Effective electron mass and Poisson's ratio of crystals that contain gallium

For 9 crystals that contain gallium I computed effective electron mass and Poisson's ratio at the PBE level in GPAW 26.7.0. The table gives the values.

```
crystal        structure  electron mass (mₑ)  Poisson's ratio
YGaN2              P-4m2               0.217           0.3778
VGaC2             P6_3mc               0.796           0.3397
ScGaN2              P3m1               0.207           0.3290
NaLi2Ga3Se3S3       P31m               0.417           0.3067
ScGaInN3            P3m1               0.171           0.2648
Ga2CdS4              I-4               0.214           0.2601
GaAlAs2             P3m1               0.055           0.2514
Al2GaSb2As          P3m1               0.075           0.2497
AlGa5As6              Cm               0.025           0.2414
```

In most cases I see a larger effective electron mass go along with a higher Poisson's ratio. An exception is YGaN2: its Poisson's ratio (0.3778) is higher than that of VGaC2 (0.3397), yet its effective electron mass (0.217 mₑ) is smaller than that of VGaC2 (0.796 mₑ).